For each of 14 point defects in crystals that contain silicon, the table gives defect formation energy and maximum gap near the Fermi level. The values come from calculations with PBEsol, carried out in VASP 6.6.1.

| crystal | crystal structure | defect | defect formation energy (eV) | max. gap near the Fermi level (eV) |
|---|---|---|---|---|
| Si3Ge | P-4m2 | Ge-on-Si antisite (next to 4 Si), cell of 32 atoms | 0.032 | 0.3 |
| Si5Ge3 | Cm | Ge-on-Si antisite (site 1 of 5), cell of 32 atoms | -0.021 | 0.4 |
| ZrPtSi | half-Heusler | Cu interstitial, cell of 25 atoms | 1.371 | 0.6 |
| SiSnC2 | P3m1 | C vacancy (next to 1 Si and 3 Sn), cell of 35 atoms | 0.997 | 0.7 |
| Si3Sn3N8 | Pm | Xe interstitial, cell of 29 atoms | 3.446 | 1.3 |
| Ga4SiSnO10 | Amm2 | O vacancy (site 4 of 6), cell of 47 atoms | 4.674 | 1.6 |
| SiGe2SnO8 | Immm | Ge vacancy, cell of 35 atoms | 11.276 | 1.8 |
| Mg4Si2GeSnN8 | P1 | Mg vacancy (site 2 of 4), cell of 31 atoms | 6.732 | 2.1 |
| MgZnSi2O6 | R3 | O vacancy (next to 1 Mg and 2 Si), cell of 39 atoms | 6.460 | 2.9 |
| Mg2SiSnO6 | R3 | O interstitial, cell of 41 atoms | 2.221 | 2.9 |
| Al2SiO5 | Pnma | O vacancy (next to 3 Al), cell of 31 atoms | 6.668 | 3.2 |
| ZrHfSi2O8 | I-4m2 | O interstitial, cell of 37 atoms | 2.197 | 3.8 |
| Mg2HfSiO6 | R3 | Mg-on-Si antisite, cell of 40 atoms | 5.519 | 4.9 |
| LiSiBO4 | I-4 | Si vacancy, cell of 34 atoms | 15.029 | 5.2 |

- The largest maximum gap near the Fermi level in the table belongs to the Si vacancy in LiSiBO4 (5.2 eV), the smallest maximum gap near the Fermi level to the Ge-on-Si antisite in Si3Ge (0.3 eV).
- Where the defect formation energy is higher, the maximum gap near the Fermi level is mostly larger as well.
- The tendency does not hold in every case. Compare the Ge vacancy in SiGe2SnO8 and the O interstitial in ZrHfSi2O8: the former has the higher defect formation energy (11.276 eV against 2.197 eV), but its maximum gap near the Fermi level is smaller (1.8 eV against 3.8 eV).
- Likewise, the Mg vacancy in Mg4Si2GeSnN8 has a higher defect formation energy than the Mg-on-Si antisite in Mg2HfSiO6 (6.732 eV and 5.519 eV), but a smaller maximum gap near the Fermi level (2.1 eV and 4.9 eV).
- Mean maximum gap near the Fermi level: 3.3 eV for the 8 crystals that contain oxygen, 0.9 eV for the rest.

The defects are neutral. Their energies refer to atoms exchanged with the pure elements.